We calculated the longitudinal speed of sound and effective hole mass of 16 crystals of space group Amm2 with PBEsol, using the unnamed plane-wave code, and collected the results in the table below.

```
crystal,longitudinal speed of sound (km/s),hole mass (mₑ)
Al2Ga2SbAs3,4.9,0.114
Al2In2SbP3,5.2,0.186
Al4Sb3As,4.9,0.198
MgZnCd2Te4,3.4,0.205
MgZnCd2Se4,3.9,0.234
MgZnCd2O4,5.2,0.273
BaNa3Sr2P3,4.7,0.310
MgZn2CdO4,5.4,0.481
YBi3Se2O4,3.9,0.500
ZrGePb2O6,4.4,0.524
ScVPb2O6,4.2,0.536
Y3BiSe2O4,4.5,0.617
Ag5S4NCl2,3.9,0.784
BaSrHf2O6,5.9,0.858
Cs2PtI3Cl,1.8,2.300
MgHfTiO5,6.7,2.971
```

Knowing the effective hole mass of a crystal in this table says little about its longitudinal speed of sound. The longitudinal speed of sound is highest for MgHfTiO5 (6.7 km/s) and lowest for Cs2PtI3Cl (1.8 km/s).